### Table of density, density of states near the Fermi level and Fermi velocity for crystals of space group Pmma

The table lists 9 crystals of space group Pmma together with their density, density of states near the Fermi level and Fermi velocity, calculated with LDA in SIESTA 5.4.2.

\begin{tabular}{lrrr}
\hline
crystal & density (g/cm³) & DOS within 0.2 eV of the Fermi level (states/eV per atom) & mean Fermi velocity (×10⁵ m/s) \\
\hline
TiPd & 8.748 & 1.166 & 3.0 \\
VPt & 15.104 & 0.937 & 3.3 \\
TiPt & 13.661 & 1.010 & 3.4 \\
PtMo & 16.500 & 0.734 & 3.8 \\
PtW & 21.248 & 0.648 & 4.0 \\
NbIr & 15.396 & 0.948 & 4.3 \\
AgW & 15.476 & 0.687 & 4.5 \\
IrMo & 16.734 & 0.654 & 5.9 \\
IrW & 21.541 & 0.593 & 6.1 \\
\hline
\end{tabular}

A higher density goes, as a rule, with a lower density of states near the Fermi level. A counterexample is provided by PtMo and AgW. The density is 16.500 g/cm³ for PtMo and 15.476 g/cm³ for AgW, so that of PtMo is higher. The density of states near the Fermi level is 0.734 states/eV per atom for PtMo and 0.687 states/eV per atom for AgW, so that of PtMo is higher. With almost equal density, at 15.396 g/cm³ for NbIr and 15.476 g/cm³ for AgW, the two crystals differ distinctly in density of states near the Fermi level, at 0.948 states/eV per atom and 0.687 states/eV per atom respectively. A mean density of 19.422 g/cm³ is found for the 3 crystals that contain tungsten, and one of 14.357 g/cm³ for the rest. Of all crystals listed, IrW has the highest density (21.541 g/cm³) and TiPd the lowest (8.748 g/cm³).